**Table of minimum direct gap, electron affinity and ionisation energy for films that contain cadmium**

Using VASP 6.6.1 with r2SCAN, minimum direct gap, electron affinity and ionisation energy were calculated for 11 films that contain cadmium. The table gives the results. Relaxation of the structures was done separately, with PBEsol, before the runs listed here.

```
crystal	crystal structure	film	minimum direct gap (eV)	electron affinity (eV)	ionisation energy (eV)
Zn3CdO4(11-20)	P3m1	6.6 Å	1.49	4.656	6.14
ZnCdHgSe3(11-20)	P3m1	10.5 Å	1.35	4.421	5.77
ZnCd2Te2S(11-20)	P3m1	8.6 Å	1.94	3.702	5.64
Zn3CdHgSe5(100)	Imm2	8.2 Å	1.57	4.091	5.66
MgZn2Cd2Te5(010)	Imm2	8.9 Å	2.16	3.399	5.56
CdTe(110)	zinc blende	11.4 Å	1.80	3.666	5.47
CdO(11-20)	wurtzite	5.4 Å	1.20	4.773	5.95
MgCdS2(110)	P4/mmm	15.9 Å	1.75	4.223	5.01
MgCdSeS(11-20)	R3m	8.3 Å	2.65	3.702	6.36
Cd2AsCl(11-20)	P3m1	6.6 Å	1.32	4.128	5.44
CdCu2SiTe4(100)	I-42m	15.2 Å	0.90	4.666	5.42
```

The minimum direct gap ranges from 0.90 eV for CdCu2SiTe4(100) to 2.65 eV for MgCdSeS(11-20). Crystals with a larger electron affinity mostly have a smaller minimum direct gap, though not in every case. Compare Zn3CdO4(11-20) with Cd2AsCl(11-20). The electron affinity of Zn3CdO4(11-20) is 4.656 eV, that of Cd2AsCl(11-20) 4.128 eV, and yet the minimum direct gap of Zn3CdO4(11-20) (1.49 eV) is larger than that of Cd2AsCl(11-20) (1.32 eV). Mean minimum direct gap: 2.19 eV for the 3 crystals that contain magnesium, 1.45 eV for all others. Compare CdTe(110) and MgCdSeS(11-20). Their electron affinities almost match (3.666 eV, 3.702 eV), while their minimum direct gaps differ clearly (1.80 eV, 2.65 eV).